Electron affinity, surface energy, ionisation energy and minimum direct gap for films with (001) faces

Calculations with r2SCAN in the unnamed code supplied the electron affinity, surface energy, ionisation energy and minimum direct gap shown here for 16 films with (001) faces.

\begin{tabular}{lrrrrrr}
\hline
crystal & crystal structure & film & electron affinity (eV) & surface energy (J/m²) & ionisation energy (eV) & minimum direct gap (eV) \\
\hline
ZnMoO4(001) & P2/c & 9.7 Å & 4.9 & 0.8 & 8.1 & 3.28 \\
HfGeO4(001) & I4\_1/a & 8.0 Å & 3.5 & 1.2 & 7.9 & 4.63 \\
MoPbO4(001) & I4\_1/a & 6.0 Å & 3.9 & 0.3 & 7.4 & 3.61 \\
AgIO4(001) & I4\_1/a & 11.7 Å & 6.7 & 0.3 & 7.4 & 1.05 \\
SiO2(001) & rutile & 16.2 Å & 3.5 & 2.9 & 6.9 & 3.36 \\
Al2O3(001) & C2/m & 11.0 Å & 3.3 & 1.7 & 6.9 & 3.60 \\
ZrTiO4(001) & P2/c & 12.7 Å & 3.7 & 1.2 & 6.4 & 2.70 \\
RbF(001) & rock salt & 8.6 Å & 0.4 & 0.2 & 6.1 & 5.72 \\
SrHfO3(001) & Pnma & 11.5 Å & 1.7 & 1.4 & 6.0 & 4.26 \\
Mg3Zn2O5(001) & Immm & 15.1 Å & 4.1 & 1.8 & 5.9 & 1.88 \\
In2WO6(001) & P4\_2/mnm & 19.3 Å & 3.1 & 1.4 & 5.0 & 1.91 \\
In2MoO6(001) & P4\_2/mnm & 14.4 Å & 3.3 & 1.4 & 4.9 & 1.62 \\
Ca2PN3(001) & Cmce & 16.8 Å & 1.3 & 1.3 & 4.2 & 2.97 \\
ScN(001) & rock salt & 11.2 Å & 3.3 & 1.4 & 3.7 & 0.39 \\
Li4HN(001) & I4\_1/a & 12.3 Å & 1.2 & 0.9 & 2.4 & 1.46 \\
Sr3SiO(001) & Pnma & 7.0 Å & 1.7 & 0.6 & 2.0 & 0.34 \\
\hline
\end{tabular}

Among all entries, AgIO4(001) shows the largest electron affinity (6.7 eV) and RbF(001) the smallest (0.4 eV). Crystals with a larger electron affinity mostly have a higher ionisation energy as well, though not without exceptions.

ScN(001) and RbF(001) run against this tendency: ScN(001) has the larger electron affinity of the two (3.3 eV against 0.4 eV), yet its ionisation energy is lower (3.7 eV against 6.1 eV). Splitting the table, the 12 crystals that contain oxygen average 3.6 eV in electron affinity, while the others average 1.6 eV.